**Values of band gaps for crystals of three elements**

We calculated the band gaps of 14 crystals of three elements with r2SCAN0, using VASP, and collected the results in this table. The structures used here come from an earlier relaxation with PBE. No calculation is needed for the mean atomic mass, since the formula fixes it.

| crystal | band gap (eV) | mean atomic mass (u) |
|---|---|---|
| MgSiN2 (P3m1) | 3.771 | 20.1 |
| B3SbP2 (Imm2) | 2.001 | 36.0 |
| SrTiO3 (R3m) | 4.601 | 36.7 |
| Si3PbC4 (P3m1) | 1.874 | 42.4 |
| ScCuS2 (I-42d) | 3.103 | 43.2 |
| La2Ti2O7 (Cmc2_1) | 5.591 | 44.1 |
| Zr3HfO8 (Pmm2) | 6.951 | 48.3 |
| La2TiO5 (Pnma) | 6.115 | 50.7 |
| Ce3SnO8 (P4/mmm) | 3.296 | 55.6 |
| Rb3Na2Br5 (I4/mmm) | 6.048 | 70.2 |
| Tl2SnCl6 (Fm-3m) | 4.741 | 82.2 |
| Ga2SbAs (P-4m2) | 1.246 | 84.0 |
| CuBiS2 (I-42d) | 1.644 | 84.2 |
| K2SnTe3 (Cmce) | 2.465 | 96.6 |

Knowing the band gap of a crystal here doesn't tell you much about its mean atomic mass. Among these, Zr3HfO8 has the largest band gap (6.951 eV) and Ga2SbAs has the smallest band gap (1.246 eV).